**Crystals with the cubic perovskite structure that contain fluorine: lattice parameter a, density and minimum direct gap**

Below are 10 crystals with the cubic perovskite structure that contain fluorine with their lattice parameter a, density and minimum direct gap. Each value was computed in SIESTA at the LDA level. With LDA, calculated volumes tend to be a little smaller than measured. The densities are then a little too high.

```
crystal  a (Å)  density (g/cm³)  minimum direct gap (eV)
BaLiF3   3.900            5.636                     6.64
CsCdF3   4.389            5.938                     4.51
RbMgF3   3.981            4.388                     7.60
ZnAgF3   3.916            6.368                     2.16
KZnF3    3.982            4.247                     5.96
CsPbF3   4.735            6.213                     2.39
NaMgF3   3.848            3.039                     6.51
RbZnF3   4.037            5.245                     5.58
KMgF3    3.914            3.335                     7.72
MgAgF3   3.835            5.567                     2.55
```

Of all entries, ZnAgF3 shows the highest density, 6.368 g/cm³. At the other end is NaMgF3, with 3.039 g/cm³. In most cases, where the minimum direct gap is larger, the density is lower. BaLiF3 goes against this. Its minimum direct gap is larger than that of KZnF3 (6.64 eV against 5.96 eV). Yet its density is higher (5.636 g/cm³ against 4.247 g/cm³). Only one element is swapped, moving down its group. The density goes up step by step: NaMgF3 3.039 g/cm³, KMgF3 3.335 g/cm³, RbMgF3 4.388 g/cm³. The minimum direct gap hardly separates BaLiF3 (6.64 eV) from NaMgF3 (6.51 eV). The density does, at 5.636 g/cm³ and 3.039 g/cm³.